### Electron affinity and ionisation energy of sheets that contain sulfur

The table below lists the electron affinity and ionisation energy of 16 sheets that contain sulfur, calculated with HSE06@PBE in GPAW. The atomic positions and cell shapes had already been relaxed with r2SCAN+D3(BJ), not with the method used for these calculations.

```
crystal,form,electron affinity (eV),ionisation energy (eV)
SnS2,5 layers,5.0,7.30
InS,single layer,4.2,6.87
Mo2TeS3,single layer,3.6,5.57
Sn2SeS3,single layer,4.9,6.76
GaInS2,2 layers,4.3,6.71
SrBiS2F,single layer,4.1,5.41
MoS2,3 layers,3.9,5.53
PtSnSe2S2,2 layers,4.6,6.38
ZrS2,3 layers,4.9,6.98
ZrHf2Se2S4,2 layers,4.7,6.46
SnSeS,2 layers,5.0,6.57
Hf3SeS5,2 layers,4.7,6.71
Nb2SeS3Br4,2 layers,3.7,5.82
In2SeS,single layer,4.1,6.60
GaS,"turned 180°, S over Ga",3.6,6.44
WS2,2 layers,3.5,5.52
```

SrBiS2F and SnS2 mark the lower and upper limits of the ionisation energy, with 5.41 eV and 7.30 eV respectively. Sorting the table by electron affinity shows the ionisation energy mostly increasing along with it. Compare SnSeS and InS. The electron affinity of SnSeS (5.0 eV) is larger than that of InS (4.2 eV), but the ionisation energy of SnSeS (6.57 eV) is lower than that of InS (6.87 eV). The same kind of exception appears for SrBiS2F and GaS. With 4.1 eV, SrBiS2F has a larger electron affinity than GaS, which has 3.6 eV. Even so, the ionisation energy of SrBiS2F (5.41 eV) is lower than that of GaS (6.44 eV). Averaged over the 4 crystals that contain tin, the ionisation energy is 6.75 eV. For the remaining crystals the mean is 6.22 eV.